# Calculated maximum instantaneous d-shell moment and maximum lasting d-shell moment for crystals of four elements

The table lists the maximum instantaneous d-shell moment and maximum lasting d-shell moment of 16 crystals of four elements, calculated with PBEsol+DMFT in w2dynamics 1.1.5 on the bands of Quantum ESPRESSO 7.5. Before these calculations, the structures had been relaxed with another method, r2SCAN. The calculations assume a paramagnet at 600 K. The mean atomic mass is not a result of the calculations. It follows directly from the formula.

```
crystal      structure  max. instantaneous moment of a d shell (μB)  mean atomic mass (u)  max. lasting moment of a d shell (μB)
Ti2Ta2VN5        P-6m2                                         1.69                  57.9                                  0.203
ZrHf4Ti3O4          Cm                                         1.55                  84.4                                  0.098
SrYFe2O5        P4/mmm                                         4.18                  40.9                                  4.113
TiTaV2Ge2         P4mm                                         1.82                  79.3                                  0.116
Al4Co2RhRu      I4/mmm                                         1.34                  53.7                                  0.138
FeCoNi4Pt3          Cm                                         2.86                 103.9                                  2.655
AlIrWMo           Pmmm                                         1.71                 124.7                                  0.080
Co3CuPd4O8        R-3m                                         1.82                  49.6                                  1.756
Ti2CoNi2Si4       P3m1                                         1.61                  42.7                                  0.066
TaNb2MoC2         P3m1                                         1.74                  81.1                                  0.074
HfNbWC3           P3m1                                         1.65                  81.9                                  0.045
Ta4Cr3RuN4        I4mm                                         1.94                  86.4                                  0.304
Al4Co2AgRu      I4/mmm                                         1.38                  54.3                                  0.169
HfNbV2N4        P4/mmm                                         2.60                  53.7                                  2.280
Sr2LiRuO6         I4/m                                         1.75                  37.9                                  0.466
Fe3Ni7PdPt        Pmmm                                         2.86                  73.3                                  2.685
```

Looking at the maximum instantaneous d-shell moment column, the largest value belongs to SrYFe2O5 (4.18 μB) and the smallest to Al4Co2RhRu (1.34 μB). In most cases, a crystal with a larger maximum lasting d-shell moment also has a larger maximum instantaneous d-shell moment. Compare Al4Co2AgRu with TaNb2MoC2. The maximum lasting d-shell moment of Al4Co2AgRu is larger (0.169 μB against 0.074 μB), while its maximum instantaneous d-shell moment is smaller (1.38 μB against 1.74 μB). Another case to look at is Al4Co2RhRu compared with HfNbWC3. Although Al4Co2RhRu has the larger maximum lasting d-shell moment of the two, at 0.138 μB against 0.045 μB, its maximum instantaneous d-shell moment is smaller: 1.34 μB for Al4Co2RhRu, 1.65 μB for HfNbWC3. Splitting the table, the 3 crystals that contain iron give a mean maximum instantaneous d-shell moment of 3.30 μB and the remaining ones 1.74 μB.

Keep in mind that some of these crystals exist only on paper. Whether each of them can be made is not something these calculations tell us.